We calculated the volume per atom and density of 11 crystals that contain hafnium at the MACE-MPA-0 level with MACE. The values are listed in the table below. We note that the mean atomic mass follows from the composition and was not computed.

| crystal | structure | mean atomic mass (u) | volume per atom (Å³) | density (g/cm³) |
|---|---|---|---|---|
| HfGa2 | P6/mmm | 106.0 | 17.11 | 10.284 |
| Hf3Ni2Si3 | Cmcm | 92.1 | 15.26 | 10.023 |
| HfTiTaVSi8 | Cm | 56.9 | 14.57 | 6.485 |
| KLaHf2O6 | Amm2 | 63.1 | 14.11 | 7.426 |
| Sr2HfNbO6 | P4/m | 54.3 | 13.77 | 6.544 |
| Hf4C3O | R-3m | 95.7 | 12.38 | 12.839 |
| Zr4HfN5 | C2/m | 61.3 | 12.13 | 8.400 |
| Zr2HfVN4 | P4mm | 58.5 | 11.45 | 8.481 |
| Hf2TiMoO8 | Pm | 52.4 | 11.30 | 7.703 |
| ZrHfNb2O8 | Pmm2 | 48.6 | 11.25 | 7.179 |
| HfSi2GeO8 | P2 | 36.3 | 10.55 | 5.711 |

HfGa2 shows the largest volume per atom of all entries, 17.11 Å³. At the other end of the range lies HfSi2GeO8, with 10.55 Å³. There is a broad tendency for the volume per atom to increase with the mean atomic mass: entries with a higher mean atomic mass mostly show a larger volume per atom. The trend does not hold for Hf4C3O and HfTiTaVSi8. The mean atomic mass is higher for Hf4C3O (95.7 u) than for HfTiTaVSi8 (56.9 u), but the volume per atom of Hf4C3O, 12.38 Å³, is smaller than the 14.57 Å³ of HfTiTaVSi8. Averaged over the 3 crystals that contain zirconium, the volume per atom is 11.61 Å³. For the other crystals the average is 13.63 Å³.